# Carbon-doped crystals compared by change in volume per atom, distance to the site's neighbours and density of states near the Fermi level

Calculations with r2SCAN+rVV10 in the unnamed code supplied the change in volume per atom, distance to the site's neighbours and density of states near the Fermi level for the 9 carbon-doped crystals listed here.

\begin{tabular}{lrrrrr}
\hline
crystal & crystal structure & defect & change in volume (\%) & mean distance to neighbours (Å) & DOS within 0.4 eV of the Fermi level (states/eV per atom) \\
\hline
MgB2 & P6/mmm & C-doped, cell of 72 atoms & -0.49 & 1.689 & 0.205 \\
AlBP2 & C2/m & C-doped, cell of 48 atoms & -2.54 & 1.849 & 0.067 \\
Co3CuN & Pm-3m & C-doped, cell of 40 atoms & 0.24 & 1.855 & 0.519 \\
Ni2B & I4/mcm & C-doped, cell of 24 atoms & -0.07 & 2.110 & 0.612 \\
Fe5SiB2 & I4/mcm & C-doped, cell of 32 atoms & -0.14 & 2.118 & 0.534 \\
WMoN2 & P3m1 & C-doped, cell of 32 atoms & 0.21 & 2.150 & 0.329 \\
Fe2B & I4/mcm & C-doped, cell of 24 atoms & -0.34 & 2.165 & 0.458 \\
Hf5N4 & R-3m & C-doped, cell of 36 atoms & 0.41 & 2.255 & 0.391 \\
ZrN & rock salt & C-doped, cell of 32 atoms & 0.51 & 2.278 & 0.307 \\
\hline
\end{tabular}

As a rule, though not without exceptions, the change in volume per atom rises with the distance to the site's neighbours. The tendency does not hold everywhere. For C-doped Fe2B, the distance to the site's neighbours is 2.165 Å, above the 1.855 Å of C-doped Co3CuN, but the change in volume per atom of C-doped Fe2B, −0.34 %, is smaller than that of C-doped Co3CuN, 0.24 %.